Calculations with MACE-MPA-0 in MACE 0.3.16 give the mean nearest-neighbour distance and density of the 7 crystals that contain sulfur shown in the table. The mean atomic mass is not a result of the calculations. It follows directly from the chemical formula.

\begin{tabular}{lrrrr}
\hline
crystal & structure & mean atomic mass (u) & mean nearest-neighbour distance (Å) & density (g/cm³) \\
\hline
MnSO4 & Cmcm & 25.17 & 1.599 & 3.23 \\
CrCuS2 & R-3m & 44.92 & 2.220 & 4.00 \\
KSbSO2 & P4mm & 44.98 & 2.256 & 3.81 \\
Sc2CuAgS4 & P222\_1 & 48.70 & 2.423 & 3.52 \\
LaCuS2 & R-3m & 66.64 & 2.332 & 3.65 \\
ZnPb2S3 & P3m1 & 95.99 & 2.582 & 5.41 \\
Lu3CuTe2S3 & P-62m & 104.43 & 2.474 & 4.79 \\
\hline
\end{tabular}

Reading down the mean nearest-neighbour distance column, the largest value is that of ZnPb2S3, 2.582 Å, and the smallest value is that of MnSO4, 1.599 Å. The mean atomic mass and the mean nearest-neighbour distance tend to rise together: where the mean atomic mass is higher, the mean nearest-neighbour distance is usually larger too. Compare LaCuS2 and Sc2CuAgS4: the mean atomic mass is 66.64 u for LaCuS2 and 48.70 u for Sc2CuAgS4, so LaCuS2 has the higher mean atomic mass. Its mean nearest-neighbour distance, however, is smaller: 2.332 Å against 2.423 Å.